### Calculated maximum shift of a host atom, outward shift of the neighbours and defect formation energy of aluminium vacancies

The calculations covered 6 aluminium vacancies. They were done in MACE 0.3.16 with MACE-MPA-0. The table records the maximum shift of a host atom, outward shift of the neighbours and defect formation energy for each.

```
crystal	crystal structure	defect	max. shift of a host atom (Å)	mean outward shift of neighbours (Å)	defect formation energy (eV)
Al2SbAs	P3m1	Al vacancy (next to 1 As and 3 Sb), cell of 35 atoms	0.382	-0.31	1.8
GaAlP2	P-4m2	Al vacancy, cell of 31 atoms	0.136	-0.14	3.2
TiNb2Al9	C2/m	Al vacancy (site 2 of 5), cell of 35 atoms	0.163	-0.05	2.1
Ti3TaAl8	Imm2	Al vacancy (site 4 of 8), cell of 23 atoms	0.082	-0.04	2.3
Al3GaO6	Cm	Al vacancy (site 2 of 3), cell of 29 atoms	0.187	0.11	12.4
ScAlO3	R-3	Al vacancy, cell of 39 atoms	0.257	0.23	11.3
```

Defect formation energy and outward shift of the neighbours tended to rise together. A higher defect formation energy usually came with a larger outward shift of the neighbours. Compare the Al vacancy in GaAlP2 with the Al vacancy in TiNb2Al9. The defect formation energy of the Al vacancy in GaAlP2 was 3.2 eV, that of the Al vacancy in TiNb2Al9 was 2.1 eV. The outward shift of the neighbours came to -0.14 Å and -0.05 Å. So the outward shift of the neighbours of the Al vacancy in GaAlP2 was smaller, against the tendency. The outward shift of the neighbours ranged from -0.31 Å for the Al vacancy in Al2SbAs to 0.23 Å for the Al vacancy in ScAlO3.

The defects were neutral. Their energies were taken for atoms exchanged with the pure elements.